What follows is a set of 15 crystals of space group P4/mmm that contain sulfur, with the lattice parameter a and minimum optical phonon frequency of each worked out by calculation with PBEsol in VASP.

```
crystal,a (Å),min. optical phonon at Γ (cm⁻¹)
CdZnS2,3.70,-60
GaInS2,3.83,69
KNaTa2S6,4.80,-32
Mg2SO,3.40,-197
Ga2TeS,3.92,-128
SrZrSO2,4.14,-170
PbSnS2,4.12,-79
Pb4TeSe2S,4.36,-47
Pb2TeS,4.39,-71
BaNa4S2Cl2,4.83,-30
HgSnS2,3.95,41
MgCdS2,3.76,77
CaYAsS,4.03,108
Al2TeS,3.90,-185
Ge4TeSe2S,3.98,-116
```

Knowing the minimum optical phonon frequency of a crystal in this table tells one little about its lattice parameter a. For minimum optical phonon frequency, CaYAsS sits at the upper end of the table with 108 cm⁻¹ and Mg2SO at the lower end with -197 cm⁻¹.

Some of the phonon frequencies in the table are listed as negative. These are imaginary frequencies, and they show that the structure is not stable as it stands.